**Films that contain aluminium: minimum direct gap, ionisation energy, surface energy and electron affinity**

For 10 films that contain aluminium I calculated the minimum direct gap, ionisation energy, surface energy and electron affinity with PBE, using Quantum ESPRESSO 7.5, and collected the results below.

| crystal | crystal structure | film | minimum direct gap (eV) | ionisation energy (eV) | surface energy (J/m²) | electron affinity (eV) |
|---|---|---|---|---|---|---|
| CaLaAlO4(100) | I4mm | 9.3 Å | 2.8 | 4.4 | 1.194 | 1.72 |
| AlN(110) | zinc blende | 15.6 Å | 2.9 | 5.6 | 2.224 | 2.93 |
| AlCuH4(100) | Cmmm | 5.9 Å | 0.8 | 4.7 | 0.722 | 4.09 |
| GaAlN2(100) | Pca2_1 | 13.7 Å | 2.2 | 5.6 | 1.861 | 3.53 |
| HfAl2CdO6(11-20) | P-3m1 | 6.8 Å | 2.2 | 5.5 | 0.702 | 3.29 |
| AlBN2(010) | Cm | 5.3 Å | 2.0 | 5.0 | 1.641 | 3.12 |
| AlInS3(11-20) | R3c | 9.5 Å | 1.4 | 6.2 | 0.347 | 4.82 |
| Li2AlGaO4(010) | C2/m | 7.2 Å | 2.6 | 5.8 | 1.647 | 3.24 |
| AlGa2In3As3P3(10-10) | P31m | 18.5 Å | 0.7 | 4.8 | 0.336 | 4.08 |
| AlP(110) | zinc blende | 9.7 Å | 1.3 | 5.7 | 0.905 | 4.68 |

Crystals with a larger electron affinity mostly have a smaller minimum direct gap, though not in every case. AlInS3(11-20) and AlGa2In3As3P3(10-10) go against this. AlInS3(11-20) has the larger electron affinity of the two (4.82 eV against 4.08 eV), yet its minimum direct gap is larger: 1.4 eV against 0.7 eV. Mean minimum direct gap: 2.5 eV for the 3 crystals that contain oxygen, 1.6 eV for all others. The largest minimum direct gap belongs to AlN(110) (2.9 eV), the smallest to AlGa2In3As3P3(10-10) (0.7 eV).